The change in volume per atom, maximum atomic spin moment and distance to the site's neighbours given here for 15 point defects in crystals that contain oxygen were calculated, with PBE as the method and Quantum ESPRESSO as the code.

```json
[
  {"crystal": "HfSiO4", "crystal structure": "Cmmm", "defect": "25% P", "change in volume (%)": 17.957, "max. spin moment of an atom (μB)": 0.4, "mean distance to neighbours (Å)": 2.3563},
  {"crystal": "BaO2", "crystal structure": "I4/mmm", "defect": "10% Cl", "change in volume (%)": 12.998, "max. spin moment of an atom (μB)": 0.6, "mean distance to neighbours (Å)": 2.4927},
  {"crystal": "LiCoO2", "crystal structure": "R-3m", "defect": "P-doped, cell of 28 atoms", "change in volume (%)": 5.764, "max. spin moment of an atom (μB)": 0.2, "mean distance to neighbours (Å)": 2.2331},
  {"crystal": "NiO", "crystal structure": "R-3m", "defect": "Au-doped, −3% biaxial strain in the (0001) plane, cell of 28 atoms", "change in volume (%)": 2.943, "max. spin moment of an atom (μB)": 1.3, "mean distance to neighbours (Å)": 2.3393},
  {"crystal": "AlInO3", "crystal structure": "Imma", "defect": "16.7% N", "change in volume (%)": 2.864, "max. spin moment of an atom (μB)": 0.6, "mean distance to neighbours (Å)": 2.0620},
  {"crystal": "VCrO3", "crystal structure": "R32", "defect": "Pt-doped, cell of 40 atoms", "change in volume (%)": 1.726, "max. spin moment of an atom (μB)": 2.2, "mean distance to neighbours (Å)": 2.1574},
  {"crystal": "HfGeO4", "crystal structure": "Cmmm", "defect": "12.5% N", "change in volume (%)": 1.594, "max. spin moment of an atom (μB)": 0.5, "mean distance to neighbours (Å)": 2.0574},
  {"crystal": "Al3NO3", "crystal structure": "R-3m", "defect": "C-doped, cell of 28 atoms", "change in volume (%)": 1.359, "max. spin moment of an atom (μB)": 0.4, "mean distance to neighbours (Å)": 1.9743},
  {"crystal": "AlAgO2", "crystal structure": "R-3m", "defect": "Mg-doped, cell of 28 atoms", "change in volume (%)": 1.080, "max. spin moment of an atom (μB)": 0.1, "mean distance to neighbours (Å)": 2.0685},
  {"crystal": "Nb2O5", "crystal structure": "C2/c", "defect": "N-doped, cell of 28 atoms", "change in volume (%)": 0.938, "max. spin moment of an atom (μB)": 0.5, "mean distance to neighbours (Å)": 1.9088},
  {"crystal": "LuYSi2O7", "crystal structure": "C2", "defect": "7.14% N", "change in volume (%)": 0.782, "max. spin moment of an atom (μB)": 0.5, "mean distance to neighbours (Å)": 1.7145},
  {"crystal": "HfO2", "crystal structure": "P2_1/c", "defect": "N-doped, cell of 24 atoms", "change in volume (%)": 0.717, "max. spin moment of an atom (μB)": 0.6, "mean distance to neighbours (Å)": 2.1254},
  {"crystal": "SrCu3Sn4O12", "crystal structure": "Im-3", "defect": "Fe-doped, cell of 40 atoms", "change in volume (%)": 0.660, "max. spin moment of an atom (μB)": 3.5, "mean distance to neighbours (Å)": 2.0314},
  {"crystal": "Al3InO6", "crystal structure": "R3", "defect": "4.17% N", "change in volume (%)": 0.631, "max. spin moment of an atom (μB)": 0.6, "mean distance to neighbours (Å)": 1.9814},
  {"crystal": "LuBi2ClO4", "crystal structure": "P4/mmm", "defect": "25% Ti", "change in volume (%)": -3.320, "max. spin moment of an atom (μB)": 0.5, "mean distance to neighbours (Å)": 1.9466}
]
```

The change in volume per atom and the distance to the site's neighbours broadly follow each other in this table: where one is larger, the other is mostly larger. Against the tendency, the distance to the site's neighbours of C-doped Al3NO3 is smaller than that of N-doped HfO2 (1.9743 Å against 2.1254 Å), even though C-doped Al3NO3 has the larger change in volume per atom (1.359 % against 0.717 %). Of all entries, HfSiO4 with 25% P has the largest change in volume per atom (17.957 %), while LuBi2ClO4 with 25% Ti has the smallest (-3.320 %).